Comparing refractive index, volume per atom and static permittivity among crystals of space group P2_1/m that contain oxygen

Below, 11 crystals of space group P2_1/m that contain oxygen are compared by their refractive index, volume per atom and static permittivity, each calculated with PBEsol as implemented in VASP.

```
crystal      long-wavelength refractive index  volume per atom (Å³)  static relative permittivity
RbClO3                                  1.511                  19.3                             5
KClO3                                   1.521                  17.3                             5
KBrO3                                   1.614                  18.4                             6
K2HBrO                                  1.606                  22.4                             6
KIO3                                    1.793                  18.9                             7
BaSO3                                   1.798                  15.9                             9
Li2H4BrClO2                             1.704                  11.5                            10
BaSeO3                                  1.877                  17.0                            11
LuYO3                                   2.107                  12.7                            19
LaYO3                                   2.171                  14.6                            21
PbSO3                                   2.137                  14.5                            33
```

Among these crystals, K2HBrO has the largest volume per atom at 22.4 Å³, while Li2H4BrClO2 has the smallest at 11.5 Å³. Broadly, crystals with a larger volume per atom tend to have a lower static permittivity. LaYO3 does not fit this tendency: its volume per atom is larger than that of Li2H4BrClO2 (14.6 Å³ against 11.5 Å³), yet its static permittivity is higher (21 against 10). Likewise, the volume per atom of K2HBrO (22.4 Å³) is larger than that of KClO3 (17.3 Å³), even though the static permittivity of K2HBrO is higher: 6 against 5. The mean volume per atom is 19.2 Å³ among the 4 crystals that contain potassium and 15.1 Å³ among the rest.